# Computed ionisation energy, minimum direct gap and electron affinity for films with (001) faces

Here we collect ionisation energy, minimum direct gap and electron affinity of 10 films with (001) faces, each value calculated with PBE+D3 using CP2K. The structures come from an earlier relaxation with PBEsol, a different method from the one used here.

```
crystal        crystal structure    film  ionisation energy (eV)  minimum direct gap (eV)  electron affinity (eV)
Al2O3(001)                  C2/m  10.9 Å                     6.7                      2.7                    4.01
LiAlO2(001)             P4_12_12   9.4 Å                     6.4                      3.9                    2.56
Na3PS4(001)                I-43m  13.8 Å                     5.8                      2.4                    3.43
Hg2P3Cl(001)                C2/c  11.2 Å                     5.1                      0.4                    4.77
BaCl2(001)                  Pnma  18.7 Å                     6.6                      5.1                    1.49
KCl(001)               rock salt   9.4 Å                     6.2                      5.1                    1.18
Mg2ZnO3(001)                Immm  17.9 Å                     4.2                      1.4                    2.80
LaGaO3(001)                 Pnma  11.0 Å                     6.1                      2.6                    3.59
MgSiO3(001)                 C2/c   7.4 Å                     6.0                      3.2                    2.97
Mg5Zn2O7(001)               C2/m  13.2 Å                     4.4                      2.7                    2.41
```

The electron affinity spans from 1.18 eV for KCl(001) to 4.77 eV for Hg2P3Cl(001). The electron affinity and the minimum direct gap tend to move in opposite directions: a larger electron affinity usually comes with a smaller minimum direct gap. Al2O3(001) and Mg2ZnO3(001) do not fit the tendency. With the larger electron affinity (4.01 eV against 2.80 eV), Al2O3(001) still has the larger minimum direct gap (2.7 eV against 1.4 eV).